Calculated minimum direct gaps for crystals that contain aluminium

For 9 crystals that contain aluminium, the table gives the minimum direct gaps as calculated with r2SCAN in VASP. The structures come from an earlier relaxation with PBE. The formula gives the mean atomic mass directly, independent of the calculations.

| crystal | minimum direct gap (eV) | mean atomic mass (u) |
|---|---|---|
| LaAlO3 (I4/mcm) | 4.162 | 42.8 |
| AlGaO3 (R-3c) | 3.490 | 28.9 |
| ScAlIn2O6 (Cm) | 2.729 | 39.8 |
| TaNbAl2N4O2 (P1) | 3.245 | 41.6 |
| AlGa2In3N6 (P31m) | 0.826 | 49.6 |
| AlBiO4 (P6_3mc) | 1.120 | 50.0 |
| AlGa5N6 (P31m) | 2.521 | 38.3 |
| Al4InAs2P3 (Cm) | 1.753 | 46.6 |
| AlSb (zinc blende) | 1.808 | 74.4 |

The mean atomic mass and the minimum direct gap mostly move in opposite directions in this table. The tendency fails for LaAlO3 against AlGa5N6: the mean atomic mass of LaAlO3 is higher (42.8 u versus 38.3 u), and still its minimum direct gap is larger (4.162 eV versus 2.521 eV). Another exception appears when we compare AlSb with AlGa2In3N6. Although AlSb shows the higher mean atomic mass (74.4 u against 49.6 u for AlGa2In3N6), its minimum direct gap is larger, with 1.808 eV against 0.826 eV. We find the largest minimum direct gap for LaAlO3, at 4.162 eV, and the smallest minimum direct gap for AlGa2In3N6, at 0.826 eV. The 5 crystals that contain oxygen have a mean minimum direct gap of 2.949 eV, while the others average 1.727 eV.

Keep in mind that calculations like these do not reveal whether the crystals can all be made. Some of them exist only on paper.